The table summarizes the mean nearest-neighbour distance and surface energy computed for 11 films with (010) faces, using the CHGNet 0.3.0 method as implemented in the chgnet package.

```
crystal          crystal structure    film  mean nearest-neighbour distance (Å)  surface energy (J/m²)
TiRuO4(010)                   Cmmm  13.3 Å                               1.9166                   0.39
FeNiB2(010)                   Amm2   4.4 Å                               1.9504                   1.70
AlGa4As4P(010)                  Cm   7.9 Å                               2.4018                   0.30
MnCuAs(010)                   Pnma   5.5 Å                               2.4432                   0.60
Ta2AsP(010)                   Imm2   3.4 Å                               2.4472                   1.38
GaIn3P4(010)                    Cm  10.2 Å                               2.4488                   0.19
AlGa2SbAs2(010)               Imm2  18.8 Å                               2.5011                   0.27
PdSe2(010)                    Pa-3  12.7 Å                               2.5038                   0.04
PdGe(010)                     Pnma   8.9 Å                               2.5224                   0.61
TiSiGe(010)                   Fdd2   8.5 Å                               2.6104                   0.87
YNi(010)                      Pnma   6.1 Å                               2.6193                   0.89
```

No clear relation between surface energy and mean nearest-neighbour distance is apparent in this set. Averaged over the 3 crystals that contain gallium, the surface energy amounts to 0.25 J/m². The average over the rest of the table is 0.81 J/m². With 1.70 J/m², the surface energy of FeNiB2(010) is the highest in the set. The lowest surface energy, 0.04 J/m², is calculated for PdSe2(010).